# Crystals that contain iron: formation energy, maximum atomic spin moment and density

We calculated the formation energy, maximum atomic spin moment and density of 10 crystals that contain iron. The method was PBEsol, and the program was VASP 6.6.1. The mean atomic mass is not a calculated result. It follows directly from the chemical formula. Whether every crystal listed here can be made is not shown by these calculations. Some are known only on paper.

| crystal | formation energy (eV/atom) | max. spin moment of an atom (μB) | density (g/cm³) | mean atomic mass (u) |
|---|---|---|---|---|
| Fe6GeAs (R-3m) | -0.13 | 2.559 | 9.0 | 60.33 |
| FeNi2Pt (Pm) | -0.13 | 2.864 | 12.9 | 92.08 |
| KLaHfFeO6 (F-43m) | -2.63 | 1.637 | 7.1 | 50.83 |
| Fe5CuSe6 (P-3m1) | -0.14 | 2.042 | 7.7 | 68.05 |
| Ga2Fe3Mo3 (R-3m) | -0.02 | 1.978 | 9.5 | 74.35 |
| Fe4Rh (R-3m) | 0.14 | 2.455 | 9.2 | 65.26 |
| SrLaFe2O6 (P4/mmm) | -2.36 | 2.675 | 6.5 | 43.42 |
| SrFeAgO3 (P2/m) | -1.49 | 2.591 | 5.7 | 49.89 |
| Fe14CoNi (Cmmm) | 0.01 | 2.399 | 8.5 | 56.22 |
| YFePt4 (P-6m2) | -0.52 | 2.645 | 14.9 | 154.18 |

Density and maximum atomic spin moment show no clear relation in this table.